### Computed distance to the site's neighbours and maximum gap near the Fermi level across point defects in crystals that contain selenium

For 18 point defects in crystals that contain selenium, we calculated the distance to the site's neighbours and maximum gap near the Fermi level with LDA as implemented in GPAW 26.7.0.

```
crystal   crystal structure                             defect  mean distance to neighbours (Å)  max. gap near the Fermi level (eV)
GaCuSe2               I-42d         Zn-doped, cell of 32 atoms                           2.4002                                0.25
PbSe              rock salt                              25% I                           3.1510                                0.30
Bi2SeO2              I4/mmm                             20% Te                           3.5196                                0.34
SiSeS                     –   P-doped, sheet, cell of 36 atoms                           2.3002                                0.35
Sb2TeSe2               R-3m                           12.5% Mg                           2.8568                                0.38
GeSe                      –  Al-doped, sheet, cell of 32 atoms                           2.4443                                0.38
Ga2TeSe              P6_3mc          S-doped, cell of 32 atoms                           2.3981                                0.39
ZrHfSeS3                  –                     5.56% P, sheet                           2.5093                                0.55
Zn2SeS                 P3m1                              25% P                           2.3290                                0.57
AlCuSe2               I-42d         Si-doped, cell of 32 atoms                           2.4413                                0.58
Ga4Se3S                P3m1                           6.25% Si                           2.3710                                0.63
W2Se3S                 P3m1         As-doped, cell of 24 atoms                           2.5262                                0.63
HfSeS                     –  Cl-doped, sheet, cell of 27 atoms                           2.6324                                0.70
SnSeS                     –                     14.3% F, sheet                           2.3858                                0.85
WMoSe2S2                  –                      25% Cl, sheet                           2.4750                                0.98
Zn4SeS3                P3m1         Cl-doped, cell of 32 atoms                           2.5054                                1.50
Ga6SeS5                   –  Zn-doped, sheet, cell of 36 atoms                           2.3182                                1.77
MgSe            zinc blende                           12.5% Al                           2.4776                                2.07
```

The maximum gap near the Fermi level does not follow the distance to the site's neighbours in any clear way here. The distance to the site's neighbours is almost equal for WMoSe2S2 with 25% Cl (2.4750 Å) and MgSe with 12.5% Al (2.4776 Å), whereas the maximum gap near the Fermi level is 0.98 eV and 2.07 eV, respectively. MgSe with 12.5% Al shows the largest maximum gap near the Fermi level, 2.07 eV. At the other end, Zn-doped GaCuSe2 has the smallest maximum gap near the Fermi level, 0.25 eV.